The band gaps of 15 crystals of space group P3m1 that contain sulfur were calculated with VASP 6.6.1 at the HSE06 level and are collected in the table. The geometries used here come from an earlier relaxation with PBE. Note on the columns: the mean atomic mass is taken from the formula, not calculated.

| crystal | mean atomic mass (u) | band gap (eV) |
|---|---|---|
| Zn3CdSe2S2 | 66.3 | 2.3 |
| Zn5CdSe3S3 | 64.4 | 2.2 |
| CsLiSO | 47.0 | 1.9 |
| Zn3HgSeS3 | 71.5 | 1.8 |
| MnZnSeS | 57.8 | 1.7 |
| Cd2SeS | 84.0 | 1.7 |
| Cd3SeS2 | 80.1 | 1.7 |
| MgCdTeS | 74.1 | 1.5 |
| NaLiSO | 19.5 | 1.5 |
| ZnHgS2 | 82.5 | 1.4 |
| Cd3HgSeS3 | 89.1 | 1.3 |
| Zn4Hg4TeSe3S4 | 97.3 | 1.0 |
| ZnCd3Hg2Se5S | 102.6 | 0.6 |
| CdHg3Se2S2 | 117.0 | 0.2 |
| ZnCdHg4Te4S2 | 129.6 | 0.0 |

At the top end, Zn3CdSe2S2 reaches a band gap of 2.3 eV, and at the bottom end ZnCdHg4Te4S2 has 0.0 eV. The band gap generally runs against the mean atomic mass: where one is higher, the other is usually smaller. Compare Zn3HgSeS3 and NaLiSO: 71.5 u against 19.5 u for the mean atomic mass, but 1.8 eV against 1.5 eV for the band gap, so the band gap of Zn3HgSeS3 is larger despite its higher mean atomic mass. Of the crystals listed, 7 contain mercury. Their mean band gap is 0.9 eV, compared with 1.8 eV for the rest.